Listed below are the maximum atomic spin moments of 6 crystals of space group Immm, as calculated with LDA using FLEUR MaX-R8.1. The crystal structures were relaxed beforehand with PBE. Mean atomic masses were obtained from the chemical formulas rather than from the calculations.

```
crystal    max. spin moment of an atom (μB)  mean atomic mass (u)
MnFeNi5Pt                              3.18                    75
Nb2CrN3                                2.20                    47
CrMoB4                                 1.09                    32
Ta2CrN3                                2.18                    76
Li2CuO2                                0.00                    22
Co2Rh                                  1.66                    74
```

With 3.18 μB, MnFeNi5Pt has the largest maximum atomic spin moment of all crystals in the table, whereas the maximum atomic spin moment of Li2CuO2 is smallest, at 0.00 μB. In general, a higher mean atomic mass is accompanied by a larger maximum atomic spin moment. One deviation from the trend is found when Ta2CrN3 is compared with MnFeNi5Pt: with a higher mean atomic mass (76 u against 75 u), Ta2CrN3 nevertheless has a maximum atomic spin moment that is smaller (2.18 μB against 3.18 μB). Comparable values of the mean atomic mass are obtained for MnFeNi5Pt and Co2Rh (75 u and 74 u). Their maximum atomic spin moments, however, are clearly different: 3.18 μB for MnFeNi5Pt and 1.66 μB for Co2Rh.